**Computed values of minimum optical phonon frequency, volume per atom and maximum zone-centre phonon frequency without LO shift for crystals of three elements**

This table presents the minimum optical phonon frequency, volume per atom and maximum zone-centre phonon frequency without LO shift of 9 crystals of three elements. The values were computed with PBEsol using the unnamed plane-wave code.

```
crystal            min. optical phonon at Γ (cm⁻¹)  volume per atom (Å³)  max. phonon at Γ, no LO shift (cm⁻¹)
Hg6SeS5 (P-4m2)                              18.20                 25.92                                   266
Hf2TiO6 (C222)                               12.85                 22.74                                   954
AlNi2Mo (Heusler)                           142.70                 12.46                                   310
Ru2SiGe3 (P3m1)                              32.68                 16.49                                   312
La6MgAl (P4/mmm)                             26.66                 30.33                                   188
In2AsP (I-42d)                               54.60                 26.73                                   316
ZnSnN2 (R3m)                                 91.63                 13.50                                   623
NiPdSi (Amm2)                                73.88                 12.52                                   413
VRuSi4 (P4/mmm)                             188.68                 14.42                                   424
```

- As a rule, those crystals whose volume per atom is larger have a minimum optical phonon frequency that is lower.
- An exception is La6MgAl compared with Hf2TiO6. Its volume per atom is larger: 30.33 Å³ versus 22.74 Å³. Its minimum optical phonon frequency is higher: 26.66 cm⁻¹ versus 12.85 cm⁻¹.
- Those 3 crystals in the table that contain silicon average 14.48 Å³ in volume per atom, while the others average 21.95 Å³.
- The extremes of the volume per atom in this set are La6MgAl, at 30.33 Å³, and AlNi2Mo, at 12.46 Å³, the former being the largest and the latter the smallest.